With PBEsol in Quantum ESPRESSO, the Grüneisen parameter, lattice parameter a and longitudinal speed of sound were calculated for 6 crystals of space group I4_1/amd that contain silicon, and the table collects the results.

```
crystal  Grüneisen parameter at 300 K   a (Å)  longitudinal speed of sound (km/s)
ZrSiO4                           0.70  6.6180                               8.753
HfSiO4                           0.74  6.5809                               7.357
SiSn2                            1.86  5.4445                               4.223
Si                               1.64  4.7672                               7.702
SrSi2                            1.41  4.3853                               5.625
CaSi2                            1.30  4.2180                               6.474
```

The longitudinal speed of sound ranges from 4.223 km/s for SiSn2 to 8.753 km/s for ZrSiO4. The Grüneisen parameter and the longitudinal speed of sound tend to move in opposite directions across the table. An exception is Si: its Grüneisen parameter is larger than that of CaSi2 (1.64 against 1.30), yet its longitudinal speed of sound is higher (7.702 km/s against 6.474 km/s).